Data brief on crystals of space group P-6m2: volume per atom and basal-plane product of resistivity and mean free path

The table lists 10 crystals of space group P-6m2 with their volume per atom and basal-plane product of resistivity and mean free path. I calculated all values with PBE in VASP 6.6.1.

| crystal | volume per atom (Å³) | basal-plane product of resistivity and mean free path (×10⁻¹⁶ Ω m²) |
|---|---|---|
| ZrWC2 | 11.493 | 37.7 |
| ZrHf | 22.915 | 16.3 |
| VWC2 | 11.488 | 14.7 |
| InAu2Sb | 23.665 | 11.9 |
| CrW2N3 | 9.884 | 10.6 |
| ZrWGe2 | 18.809 | 10.3 |
| ZrWSi2 | 17.494 | 10.0 |
| Al3Ag | 16.841 | 8.1 |
| Fe2CoPd | 12.696 | 6.1 |
| IrRu | 14.157 | 4.9 |

I find the largest basal-plane product of resistivity and mean free path for ZrWC2 (37.7 ×10⁻¹⁶ Ω m²) and the smallest for IrRu (4.9 ×10⁻¹⁶ Ω m²). In this table, the basal-plane product of resistivity and mean free path and the volume per atom show no clear relation. Down the group, the basal-plane product of resistivity and mean free path goes up and down rather than steadily: ZrWC2 37.7 ×10⁻¹⁶ Ω m², ZrWSi2 10.0 ×10⁻¹⁶ Ω m², ZrWGe2 10.3 ×10⁻¹⁶ Ω m².